### Calculated mean nearest-neighbour distance, band gap and density of crystals that contain sulfur

The table lists the mean nearest-neighbour distance, band gap and density of 9 crystals that contain sulfur, calculated with r2SCAN in VASP 6.6.1. Values of mean atomic mass follow from each formula and are not outputs of the calculations.

```
crystal	mean atomic mass (u)	mean nearest-neighbour distance (Å)	band gap (eV)	density (g/cm³)
Hg5SeS4 (Imm2)	121.0	2.575	0.000	7.49
ZnCdHg2Se2S2 (Pmm2)	100.1	2.491	0.389	6.44
Zn2Cd2TeSe2S (Pmm2)	84.1	2.498	1.110	5.34
Cd6TeSeS4 (P3m1)	84.1	2.580	0.304	5.07
Ni2CuS4 (spinel)	44.2	2.256	0.000	4.76
Zn2BeSe2S (Imm2)	55.0	2.306	2.648	4.62
Li2GePbS4 (P-42_1m)	52.7	2.418	0.000	3.92
YS (zinc blende)	60.5	2.646	0.000	3.52
Na4Mg2SeS3 (Fmm2)	31.6	2.638	3.214	2.07
```

Crystals with a higher density mostly have a higher mean atomic mass as well, though not without exception. Ni2CuS4 has a higher density than YS (4.76 g/cm³ against 3.52 g/cm³), yet its mean atomic mass is lower: 44.2 u against 60.5 u.

Although YS has heavier atoms than Ni2CuS4, its density is lower. Its volume per atom of 28.53 Å³, compared with 15.42 Å³ for Ni2CuS4, accounts for this, as density equals mean atomic mass over volume per atom. The highest density in the table belongs to Hg5SeS4 (7.49 g/cm³), the lowest to Na4Mg2SeS3 (2.07 g/cm³).